## Electron affinity, ionisation energy and minimum direct gap in a set of films that contain germanium

This table holds calculated electron affinity, ionisation energy and minimum direct gap for 17 films that contain germanium. The method was LDA, run in GPAW 26.7.0. The structures were relaxed beforehand with r2SCAN.

```
crystal	crystal structure	film	electron affinity (eV)	ionisation energy (eV)	minimum direct gap (eV)
Si3Ge4C(11-20)	P3m1	3.7 Å	4.3	4.98	0.833
GeSnO4(100)	P-42_1m	6.9 Å	6.4	8.08	1.677
GeO2(100)	rutile	11.1 Å	6.5	8.58	2.046
SiGeO4(001)	P-42_1m	16.7 Å	5.6	6.60	1.007
SiGe2(100)	C2/m	5.9 Å, H-capped	3.0	4.57	1.523
ZrGeO4(001)	I4_1/a	10.5 Å	4.2	7.81	3.694
Si6GeC(010)	Cm	3.7 Å	4.4	5.12	0.837
Si3Ge(010)	Pmc2_1	13.4 Å, H-capped	3.9	4.49	0.589
GeSn2Te2Se(11-20)	P3m1	4.3 Å	3.9	4.81	1.150
SiGe(110)	zinc blende	9.9 Å, H-capped	3.4	4.49	1.083
Ge2Sb2Te5(010)	Cm	12.0 Å	4.3	4.82	0.582
SiGe5(010)	Imm2	18.2 Å, H-capped	3.7	4.25	0.867
MgGeO2(001)	Pnma	5.0 Å	3.3	6.18	3.413
Al2SiGeO7(010)	Cm	7.8 Å	4.8	7.54	2.824
Al4GeO8(001)	C2/m	22.8 Å	4.7	6.88	2.140
GeSnSeS(11-20)	R3m	6.0 Å	4.4	5.23	1.171
Si4GeSn(010)	Imm2	12.0 Å, H-capped	3.6	4.14	0.489
```

Of all the crystals here, GeO2(100) has the largest electron affinity: 6.5 eV. At the other end sits SiGe2(100), with 3.0 eV. On the whole, a crystal with a higher ionisation energy also has a larger electron affinity. This is a tendency, not a law. MgGeO2(001) is an exception. Its ionisation energy is higher than that of Si3Ge(010) (6.18 eV against 4.49 eV). Yet its electron affinity is smaller: 3.3 eV against 3.9 eV. The mean electron affinity is 5.1 eV for the 7 crystals that contain oxygen, and 3.9 eV for the rest.